For 9 crystals of space group R-3c, the table gives effective electron mass, density and lattice parameter a as calculated with PBEsol in ABINIT. Only the formula is needed for the mean atomic mass, so this column is not a calculated result.

```
crystal  electron mass (mₑ)  mean atomic mass (u)  density (g/cm³)  a (Å)
AlH3                  0.315                  7.50            1.550  4.347
GaBO3                 0.591                 25.71            4.970  4.583
Al2O3                 0.379                 20.39            3.934  4.783
AlF3                  0.543                 20.99            3.113  4.975
TeO3                  0.441                 43.90            6.176  4.979
Ga2O3                 0.229                 37.49            6.417  5.000
AlInO3                0.283                 37.96            6.343  5.178
LiBiO3                0.525                 52.78            7.278  5.409
Ga2S3                 0.077                 47.13            4.353  6.129
```

- Of the crystals in the table, LiBiO3 has the highest density, 7.278 g/cm³, and AlH3 the lowest density, 1.550 g/cm³.
- Crystals with a higher density mostly have a higher mean atomic mass as well, though not without exceptions.
- Compare Ga2O3 with Ga2S3: Ga2O3 has the higher density, 6.417 g/cm³ against 4.353 g/cm³, and still its mean atomic mass (37.49 u) is lower than that of Ga2S3 (47.13 u).
- In Ga2S3 the atoms are heavier than in Ga2O3, yet Ga2S3 is less dense. The larger volume per atom accounts for this: 17.978 Å³ for Ga2S3 against 9.701 Å³ for Ga2O3, and density is mean atomic mass over volume per atom.
- Taking the 6 crystals that contain oxygen as one group, their mean density is 5.853 g/cm³, against 3.005 g/cm³ for the rest.